## Crystals of space group P2 that contain oxygen: mean nearest-neighbour distance, lattice parameter c and lattice parameter b

This table holds mean nearest-neighbour distance, lattice parameter c and lattice parameter b for 9 crystals of space group P2 that contain oxygen, all calculated in SIESTA at the PBE+U level.

```
crystal    mean nearest-neighbour distance (Å)   c (Å)   b (Å)
ScCuW2O8                                 1.905  5.0294  5.8407
InCuW2O8                                 1.912  5.0584  5.9128
InAgW2O8                                 1.927  5.1413  5.9818
LiInW2O8                                 1.903  5.0302  5.9030
ZrHfTi2O8                                1.992  5.8224  5.5831
NaInW2O8                                 1.920  5.1131  5.9354
Hf2TiSnO8                                2.036  5.9690  5.6278
GaCuW2O8                                 1.899  4.9966  5.7597
AlCuW2O8                                 1.888  4.9583  5.6843
```

Of all entries, InAgW2O8 shows the largest lattice parameter b (5.9818 Å) and ZrHfTi2O8 the smallest (5.5831 Å). In this set, lattice parameter b does not follow mean nearest-neighbour distance in any clear way. Averaged over the 4 crystals that contain indium, lattice parameter b is 5.9332 Å. Over the remaining crystals it is 5.6991 Å. Replacing one element by the next heavier one in its group raises lattice parameter b each time: AlCuW2O8 5.6843 Å, GaCuW2O8 5.7597 Å, InCuW2O8 5.9128 Å.